The 10 films with (010) faces in the table are listed with their electron affinity, minimum direct gap and ionisation energy. These were obtained from calculations with PBE in GPAW 26.7.0.

| crystal | crystal structure | film | electron affinity (eV) | minimum direct gap (eV) | ionisation energy (eV) |
|---|---|---|---|---|---|
| Zn4Te2SeS(010) | Cm | 8.3 Å | 3.643 | 1.879 | 5.522 |
| NbBiO4(010) | P2/c | 11.5 Å | 4.609 | 2.390 | 6.980 |
| Zn2CdSe2S(010) | Cm | 8.1 Å | 4.043 | 1.768 | 5.811 |
| SiGe(010) | Cm | 7.9 Å, H-capped | 3.456 | 1.174 | 4.630 |
| MgV2O6(010) | C2/m | 6.9 Å | 4.704 | 2.856 | 7.529 |
| Pb5Se2S3(010) | Immm | 12.2 Å | 3.328 | 1.159 | 4.485 |
| GeSnSb2Te5(010) | Cm | 12.4 Å | 3.970 | 0.579 | 4.548 |
| Al3GaAs3P(010) | Cm | 8.0 Å | 4.031 | 1.511 | 5.245 |
| ZnCdHgTe3(010) | Cm | 6.9 Å | 3.833 | 1.289 | 5.123 |
| Zn6Se5S(010) | Cm | 6.0 Å | 3.775 | 2.022 | 5.797 |

Highest value of minimum direct gap: MgV2O6(010), 2.856 eV. Lowest value: GeSnSb2Te5(010), 0.579 eV. A higher ionisation energy generally goes with a larger minimum direct gap. Zn2CdSe2S(010) and Zn4Te2SeS(010) run against this tendency. Zn2CdSe2S(010) has the higher ionisation energy, 5.811 eV against 5.522 eV, but its minimum direct gap, 1.768 eV, is smaller than the 1.879 eV of Zn4Te2SeS(010).